Here we look at 14 crystals of three elements. Their Young's modulus, transverse speed of sound and longitudinal speed of sound, given in the table, come from calculations with PBEsol+D3(BJ) carried out in SIESTA.

| crystal | structure | Young's modulus (GPa) | transverse speed of sound (km/s) | longitudinal speed of sound (km/s) |
|---|---|---|---|---|
| HgCdSe2 | P-4m2 | 33.1 | 1.281 | 3.353 |
| Cd2HgTe3 | P3m1 | 34.8 | 1.356 | 3.127 |
| Cs4SeS4 | P-43m | 22.2 | 1.467 | 2.838 |
| ZnHgSe2 | P-4m2 | 44.6 | 1.492 | 3.659 |
| MgCd3S4 | P-43m | 41.2 | 1.865 | 4.386 |
| NaCdF3 | cubic perovskite | 48.0 | 2.110 | 4.796 |
| CdZnS2 | P-4m2 | 64.7 | 2.219 | 4.981 |
| In2AsP | P-4m2 | 76.0 | 2.357 | 4.422 |
| Mg3CdS4 | P-43m | 43.5 | 2.357 | 5.335 |
| Na2BrCl | P4/mmm | 42.4 | 2.391 | 4.234 |
| GaIn3P4 | P-43m | 92.0 | 2.754 | 5.078 |
| Ga2AsP | P-4m2 | 117.6 | 3.136 | 5.415 |
| Al3As2P | Imm2 | 105.2 | 3.520 | 6.348 |
| InAlN2 | P3m1 | 191.9 | 3.656 | 6.880 |

Of all the crystals in the table, InAlN2 has the highest transverse speed of sound, 3.656 km/s, and HgCdSe2 the lowest, 1.281 km/s. The longitudinal speed of sound and the transverse speed of sound tend to rise together: where the longitudinal speed of sound is higher, the transverse speed of sound is usually higher too. One exception is NaCdF3 compared with Na2BrCl. Its longitudinal speed of sound of 4.796 km/s exceeds the 4.234 km/s of Na2BrCl, while its transverse speed of sound of 2.110 km/s is lower than the 2.391 km/s of Na2BrCl. The 3 crystals that contain mercury have a mean transverse speed of sound of 1.376 km/s, while the others average 2.530 km/s.